## Point defects in crystals that contain selenium, calculated substitution energy and distance to the site's neighbours

This table holds calculated substitution energy and distance to the site's neighbours for 15 point defects in crystals that contain selenium. The method was PET-MAD-S 1.6+D3(BJ), and the program was UPET 0.3.1.

| crystal | crystal structure | defect | substitution energy (eV) | mean distance to neighbours (Å) |
|---|---|---|---|---|
| ZnSe | I-4m2 | P-doped, −1% biaxial strain in the (001) plane, cell of 32 atoms | 1.687 | 2.2934 |
| Cd4Se3S | P-43m | Te-doped, cell of 32 atoms | 0.668 | 2.7855 |
| GaTlTeSe | R3m | Br-doped, cell of 28 atoms | -0.013 | 2.7031 |
| W2Se3S | P3m1 | P-doped, cell of 24 atoms | 1.447 | 2.4245 |
| MoSeS | R3m | As-doped, −3% biaxial strain in the (0001) plane, cell of 36 atoms | 1.442 | 2.5291 |
| Mg3Zn3SeS5 | P3m1 | Au-doped, cell of 36 atoms | 2.840 | 2.5240 |
| Ga3InSe3S | P3m1 | Sn-doped, cell of 32 atoms | 0.950 | 2.6187 |
| CdSe | zinc blende | Te-doped, cell of 32 atoms | 0.477 | 2.7814 |
| Zn6SeS5 | P3m1 | P-doped, cell of 48 atoms | 2.255 | 2.2708 |
| Cu3PSe4 | Pmn2_1 | Cd-doped, cell of 32 atoms | -0.358 | 2.6378 |
| W2SeS3 | P3m1 | N-doped, cell of 24 atoms | 1.564 | 2.0319 |
| WMoSe2S2 | P3m1 | N-doped, cell of 24 atoms | 1.541 | 2.0245 |
| GeSeS | P3m1 | Sb-doped, cell of 27 atoms | 0.414 | 2.6067 |
| Mo4Se5S3 | P3m1 | As-doped, cell of 36 atoms | 1.451 | 2.5586 |
| Ga2SeS | P3m1 | Te-doped, cell of 32 atoms | 0.943 | 2.6082 |

Of all entries, Te-doped Cd4Se3S shows the largest distance to the site's neighbours, 2.7855 Å. At the other end is N-doped WMoSe2S2, with 2.0245 Å. A larger distance to the site's neighbours usually goes with a lower substitution energy in this table. Compare Au-doped Mg3Zn3SeS5 and N-doped WMoSe2S2. Au-doped Mg3Zn3SeS5 has the larger distance to the site's neighbours, 2.5240 Å against 2.0245 Å. Its substitution energy, 2.840 eV, is still higher than the 1.541 eV of N-doped WMoSe2S2. The 3 crystals that contain tungsten have a mean distance to the site's neighbours of 2.1603 Å. The rest average 2.5764 Å. The distance to the site's neighbours hardly separates As-doped MoSeS (2.5291 Å) from Au-doped Mg3Zn3SeS5 (2.5240 Å). The substitution energy does, at 1.442 eV and 2.840 eV.

Neutral defects only. The reference for exchanged atoms is the pure elements.